# Values of band gaps in crystals of four elements

Here are 11 crystals of four elements with their band gaps. The values were calculated with HSE06@PBE, using GPAW 26.7.0. The crystal structures themselves had been relaxed beforehand with a different method, r2SCAN. Only the mean atomic mass is not a calculated value here. It is taken from the formula of each crystal.

| crystal | mean atomic mass (u) | band gap (eV) |
|---|---|---|
| NaHf2BiO6 (Fm-3m) | 68.49 | 2.447 |
| BaSrPb2O6 (Pmma) | 73.53 | 0.802 |
| HfSi2PbO8 (Imm2) | 47.49 | 3.177 |
| Sr2HfSnO6 (C2/m) | 56.84 | 5.908 |
| Cd4TeSeS2 (Amm2) | 90.04 | 1.060 |
| CaZrAl2O6 (R32) | 28.13 | 5.676 |
| Mg2Zn4Te3S3 (Cm) | 65.76 | 1.512 |
| Pb4TeSeS2 (C2/m) | 137.44 | 0.859 |
| Zn2Cd2Se3S (Pm) | 78.07 | 1.818 |
| Ba2ZrHfS6 (P2_1/c) | 73.67 | 2.128 |
| Mg2Hg2Te3S (Pmm2) | 108.08 | 1.138 |

On the whole, the mean atomic mass goes down as the band gap goes up: where the band gap is larger, the mean atomic mass is mostly lower. Compare Mg2Hg2Te3S with BaSrPb2O6: the band gap is 1.138 eV for Mg2Hg2Te3S and 0.802 eV for BaSrPb2O6, so Mg2Hg2Te3S has the larger band gap. Even so, its mean atomic mass of 108.08 u is higher than the 73.53 u of BaSrPb2O6.